**Table of substitution energy, change in volume per atom and distance to the site's neighbours for point defects in crystals that contain molybdenum**

The table covers 8 point defects in crystals that contain molybdenum. Each row gives the substitution energy, change in volume per atom and distance to the site's neighbours as calculated with PET-OMat-S+D3(BJ) in UPET.

```
crystal    crystal structure                                                                defect  substitution energy (eV)  change in volume (%)  mean distance to neighbours (Å)
MoSeS                  P-3m1    Sb-doped, −3% biaxial strain in the (0001) plane, cell of 24 atoms                     5.505                 1.351                            2.638
WMoSe3S                 P3m1                                            In-doped, cell of 24 atoms                     4.027                 3.193                            2.625
WMoTe2S2                  Cm                                            Sb-doped, cell of 36 atoms                     3.852                 2.381                            2.815
W3MoS8                  Pmm2                                            As-doped, cell of 24 atoms                     1.741                 0.304                            2.564
Mo2TeSe3                P3m1  Sb-doped, −1.5% biaxial strain in the (0001) plane, cell of 24 atoms                     1.526                 0.788                            2.736
Mo4TeSeS6               P3m1                                             P-doped, cell of 36 atoms                     1.508                -0.466                            2.448
WMoSe2S2                P3m1   P-doped, −1.5% biaxial strain in the (0001) plane, cell of 24 atoms                     1.498                -0.357                            2.430
MoS2                P6_3/mmc                                            Cr-doped, cell of 24 atoms                     0.699                -1.343                            2.313
```

- There is a tendency for the change in volume per atom to be larger where the distance to the site's neighbours is larger.
- Sb-doped Mo2TeSe3 has a larger distance to the site's neighbours than In-doped WMoSe3S (2.736 Å vs. 2.625 Å), yet the change in volume per atom of Sb-doped Mo2TeSe3 is smaller: 0.788 % vs. 3.193 %.
- Sb-doped WMoTe2S2 has the largest distance to the site's neighbours in the table at 2.815 Å, and Cr-doped MoS2 the smallest distance to the site's neighbours at 2.313 Å.

The defects are neutral, and their energies are for atoms exchanged with the pure elements.